Films with (010) faces: surface energy and mean nearest-neighbour distance

The surface energy and mean nearest-neighbour distance of 14 films with (010) faces follow. They were calculated with the chgnet package, using CHGNet 0.3.0.

| crystal | crystal structure | film | surface energy (J/m²) | mean nearest-neighbour distance (Å) |
|---|---|---|---|---|
| PdSe2(010) | Pa-3 | 9.5 Å | 0.05 | 2.487 |
| CsO(010) | Immm | 9.5 Å | 0.06 | 2.200 |
| AlIn2SbP2(010) | Imm2 | 6.4 Å | 0.24 | 2.491 |
| NbAlO4(010) | Cmmm | 6.5 Å | 0.29 | 1.896 |
| Zn3SeS2(010) | Imm2 | 11.6 Å | 0.35 | 2.340 |
| MgCoF4(010) | Cmmm | 9.9 Å | 0.44 | 1.994 |
| Al3AsP2(010) | Imm2 | 5.9 Å | 0.57 | 2.354 |
| PdGe(010) | Pnma | 7.1 Å | 0.61 | 2.508 |
| HfWO4(010) | Cmmm | 14.0 Å | 0.66 | 2.039 |
| Sr2PdO3(010) | Immm | 6.0 Å | 0.70 | 2.198 |
| PtSi(010) | Pnma | 7.3 Å | 0.72 | 2.398 |
| HfTiO4(010) | Pc | 15.0 Å | 1.08 | 1.908 |
| TiSi2(010) | Fddd | 10.2 Å | 1.11 | 2.531 |
| MgZn2CdO4(010) | Amm2 | 3.9 Å | 1.91 | 1.972 |

The highest surface energy belongs to MgZn2CdO4(010), at 1.91 J/m². The lowest surface energy belongs to PdSe2(010), at 0.05 J/m². The surface energy does not predict the mean nearest-neighbour distance here. No clear tendency is visible.